The net spin moments per atom of 11 crystals that contain iron were calculated with LDA, using FLEUR MaX-R8.1, and are given in the table. The input structures are PBE relaxed structures. Mean atomic mass is not a calculated result. It follows from the formula.

```
crystal       structure  net moment per atom (μB)  mean atomic mass (u)
Fe5Si3         P6_3/mcm                     0.862                  45.4
Fe2CoNi            P2/m                     1.862                  57.3
FeCo2Ni            P4mm                     1.575                  58.1
CrGaFeCu           P4mm                     0.000                  60.3
FeAs               Pnma                     0.000                  65.4
Mn3Fe2RuAs3        Amm2                     1.381                  66.9
Fe2CoPd          P4/mmm                     1.870                  69.3
Mn2CdFe4Pb         R-3m                     1.705                  81.6
Ga2Fe3Co3Ir2       P4mm                     1.351                  86.8
VFeIrGe           F-43m                     0.459                  92.9
FeBi               Cmcm                     0.000                 132.4
```

No clear relation between net spin moment per atom and mean atomic mass shows in this table. Net spin moment per atom averages 1.665 μB over the 4 crystals that contain cobalt and 0.630 μB over the remaining ones.